Values of maximum atomic spin moment and gap between filled and empty levels in point defects in crystals that contain scandium

The table lists the maximum atomic spin moment and gap between filled and empty levels of 14 point defects in crystals that contain scandium, calculated with HSE06 in the unnamed plane-wave code. The geometries used here come from an earlier relaxation with PBE.

```
crystal	crystal structure	defect	max. spin moment of an atom (μB)	gap between filled and empty levels (eV)
ScAlIn2N4	P-42m	25% Cd	0.200	0.000
ScInO3	P6_3/mmc	In vacancy, cell of 29 atoms	0.303	0.000
Sc2GaN3	P3m1	Sc vacancy (site 3 of 4), cell of 35 atoms	0.648	0.000
ScAl3O6	R3	Al vacancy (site 2 of 3), cell of 39 atoms	0.531	0.264
ScTaO4	C2/c	Ta vacancy, cell of 23 atoms	1.054	0.375
Sc2O3	R-3c	25% Pb	0.192	0.760
ScInCdO4	R3m	Cd vacancy, cell of 27 atoms	0.607	0.861
ScB3O6	C2	Pb-doped, cell of 40 atoms	0.173	1.185
ScGa3O6	Cm	Ga vacancy (site 1 of 3), cell of 29 atoms	0.777	1.268
ScGaIn2O6	R3	Sc vacancy, cell of 39 atoms	0.629	1.302
Sc2Si2O7	C2/m	Sn-doped, cell of 55 atoms	0.194	1.373
YSc2Al3N6	Cm	Al vacancy (6-fold site), cell of 23 atoms	0.261	1.410
ScInN2	R-3m	Fe-doped, cell of 32 atoms	3.928	1.738
ScAlO3	R32	P-doped, cell of 40 atoms	0.340	1.840
```

In these crystals, the gap between filled and empty levels and the maximum atomic spin moment do not appear to be related in any clear way.